**Crystals that contain sulfur, calculated density of states near the Fermi level, volume per atom and formation energy**

The table holds density of states near the Fermi level, volume per atom and formation energy for 11 crystals that contain sulfur. The values come from rev-vdW-DF2 calculations run in VASP 6.6.1. Unlike the other columns, the mean atomic mass needs no calculation beyond the formula.

```
crystal,structure,DOS within 0.2 eV of the Fermi level (states/eV per atom),volume per atom (Å³),formation energy (eV/atom),mean atomic mass (u)
TiWTeS3,P3m1,0.6,20.1,-0.9165,75.91
FeS,NiAs type,1.0,12.1,-0.4429,43.95
ZrWS4,P2/m,0.5,19.5,-1.1218,67.22
Hf2TeS3,P3m1,0.4,23.5,-1.2996,96.79
NbPtS4,P2/m,0.6,19.5,-0.6896,69.37
WSnS4,P2/m,0.3,21.1,-0.5383,71.80
TaReSe2S2,P3m1,0.8,19.7,-0.6369,98.20
AsS,NiAs type,0.5,18.8,0.1583,53.49
VSbS4,P2/m,0.4,21.1,-0.6087,50.16
HfVSe2S2,P3m1,0.3,21.1,-1.1437,75.25
SnS,NiAs type,0.2,24.9,-0.4824,75.38
```

- Density of states near the Fermi level ranges from 0.2 states/eV per atom for SnS to 1.0 states/eV per atom for FeS.
- Crystals with a larger volume per atom mostly have a lower density of states near the Fermi level.
- TaReSe2S2 goes against this: its volume per atom is larger than that of AsS (19.7 Å³ against 18.8 Å³), yet its density of states near the Fermi level is higher (0.8 states/eV per atom against 0.5 states/eV per atom).